### Computed band gap, lattice parameter c and formation energy for a set of crystals with the wurtzite structure

For 9 crystals with the wurtzite structure, the band gap, lattice parameter c and formation energy were calculated with WC in GPAW. The results follow. Unlike the other columns, the mean atomic mass requires no calculation, only the formula.

| crystal | band gap (eV) | c (Å) | mean atomic mass (u) | formation energy (eV/atom) |
|---|---|---|---|---|
| CdTe | 0.687 | 7.50 | 120.00 | −0.38 |
| GeSn | 0.000 | 7.09 | 95.67 | 0.04 |
| GaSn | 0.000 | 7.87 | 94.22 | 0.15 |
| InN | 0.000 | 5.71 | 64.41 | 0.01 |
| GaP | 1.255 | 6.37 | 50.35 | −0.38 |
| GaN | 1.720 | 5.25 | 41.87 | −0.51 |
| LiCl | 5.810 | 6.20 | 21.20 | −1.86 |
| BP | 0.867 | 5.28 | 20.89 | −0.44 |
| SiC | 2.158 | 5.06 | 20.05 | −0.26 |

A higher formation energy generally goes with a smaller band gap. Compare SiC and BP. The formation energy is higher for SiC (−0.26 eV/atom) than for BP (−0.44 eV/atom), while the band gap is larger for SiC (2.158 eV) than for BP (0.867 eV). No crystal in the table exceeds the formation energy of GaSn, which is 0.15 eV/atom. None falls below that of LiCl, which is −1.86 eV/atom.